**Computed electron affinity and ionisation energy of films that contain oxygen**

For 10 films that contain oxygen, the table gives the electron affinity and ionisation energy, as calculated with r2SCAN+D3(BJ) in VASP. Structures: relaxed with r2SCAN before these calculations.

| crystal | crystal structure | film | electron affinity (eV) | ionisation energy (eV) |
|---|---|---|---|---|
| SiGeO4(001) | P-42_1m | 5.6 Å | 4.70 | 8.39 |
| NaHO(010) | P2_1/m | 11.8 Å | 1.11 | 4.31 |
| BaSrO2(11-20) | P-6m2 | 9.1 Å | 0.87 | 2.18 |
| In2O3(100) | C2/m | 5.8 Å | 5.25 | 6.49 |
| CdO(001) | rock salt | 14.1 Å | 4.76 | 4.97 |
| GeO2(001) | P4_12_12 | 7.2 Å | 5.53 | 8.32 |
| LuInO3(0001) | R-3 | 9.8 Å | 1.30 | 3.90 |
| SiO2(100) | C222_1 | 13.0 Å | 4.53 | 7.15 |
| BaO2(110) | I4/mmm | 16.0 Å | 0.62 | 3.34 |
| CaSO4(001) | Cmcm | 7.0 Å | 1.20 | 7.49 |

Of all entries, SiGeO4(001) has the highest ionisation energy and BaSrO2(11-20) the lowest: 8.39 eV and 2.18 eV. Ionisation energy and electron affinity mostly rise together: a higher ionisation energy usually means a larger electron affinity. This does not hold for CaSO4(001) and CdO(001). The ionisation energy of CaSO4(001), 7.49 eV, exceeds the 4.97 eV of CdO(001), but the electron affinity of CaSO4(001) is smaller: 1.20 eV against 4.76 eV.